## Crystals that contain oxygen and their net spin moment per atom and formation energy

We calculated the net spin moment per atom and formation energy of 11 crystals that contain oxygen with PBE+U, using VASP 6.6.1, and collected the results in the table.

| crystal | structure | net moment per atom (μB) | formation energy (eV/atom) |
|---|---|---|---|
| Mn5Co2BiO12 | C2/m | 1.200 | -1.765 |
| MgMn5O7F | R3m | 0.857 | -2.266 |
| La2FeIrO6 | P2_1/c | 0.500 | -2.650 |
| BaTa2Cr2O9 | Cmc2_1 | 0.429 | -2.920 |
| Cr8Fe3NiO16 | P1 | 0.357 | -2.144 |
| Ba5Nb4MnO15 | R-3m | 0.219 | -3.177 |
| Fe3NiP4O16 | Pm | 0.166 | -2.230 |
| YV4Mn3O12 | C2/m | 0.100 | -2.514 |
| KVW2O8 | Imma | 0.000 | -2.301 |
| LiCrSbO4 | P4_322 | 0.000 | -1.991 |
| Gd3InO6 | R-3 | 0.000 | -3.397 |

Compare the formation energy and net spin moment per atom columns: no clear pattern links them. Compare MgMn5O7F and Fe3NiP4O16: the formation energy is almost equal (-2.266 eV/atom against -2.230 eV/atom), while the net spin moment per atom is 0.857 μB against 0.166 μB. Start with the extremes: the formation energy is highest for Mn5Co2BiO12, at -1.765 eV/atom, and lowest for Gd3InO6, at -3.397 eV/atom. Some of these crystals exist only on paper, and calculations like these do not show which of them can be made.